For 8 crystals that contain selenium, the elastic constant C13, bulk modulus and formation energy were determined by calculation. The method was PET-OMat-S+D3(BJ) and the code was UPET 0.3.1.

<table>
<tr><th>crystal</th><th>structure</th><th>C13 (GPa)</th><th>bulk modulus (GPa)</th><th>formation energy (eV/atom)</th></tr>
<tr><td>Cd2SeS</td><td>I-42d</td><td>48</td><td>54.0</td><td>-0.615</td></tr>
<tr><td>ZnCdHgSe3</td><td>P3m1</td><td>36</td><td>51.4</td><td>-0.426</td></tr>
<tr><td>Cd4Te2SeS</td><td>R3m</td><td>32</td><td>44.7</td><td>-0.454</td></tr>
<tr><td>Cd3Te2Se</td><td>P3m1</td><td>29</td><td>42.4</td><td>-0.405</td></tr>
<tr><td>InSe</td><td>R3m</td><td>14</td><td>28.1</td><td>-0.490</td></tr>
<tr><td>Al2SeS</td><td>P-6m2</td><td>11</td><td>31.8</td><td>-0.772</td></tr>
<tr><td>Zr2SeS3</td><td>P3m1</td><td>11</td><td>40.3</td><td>-1.589</td></tr>
<tr><td>Ga2TeSe</td><td>P-3m1</td><td>9</td><td>28.0</td><td>-0.408</td></tr>
</table>

Of the crystals considered, Cd3Te2Se has the highest formation energy, at -0.405 eV/atom, whereas Zr2SeS3 has the lowest, at -1.589 eV/atom. For the crystals listed, knowledge of the formation energy gives little indication of the elastic constant C13. The 4 crystals that contain sulfur have a mean formation energy of -0.858 eV/atom, compared with -0.432 eV/atom for the remainder. Comparing Cd3Te2Se with Ga2TeSe, the formation energy is almost unchanged (-0.405 eV/atom and -0.408 eV/atom), yet the elastic constant C13 separates them clearly, with 29 GPa and 9 GPa.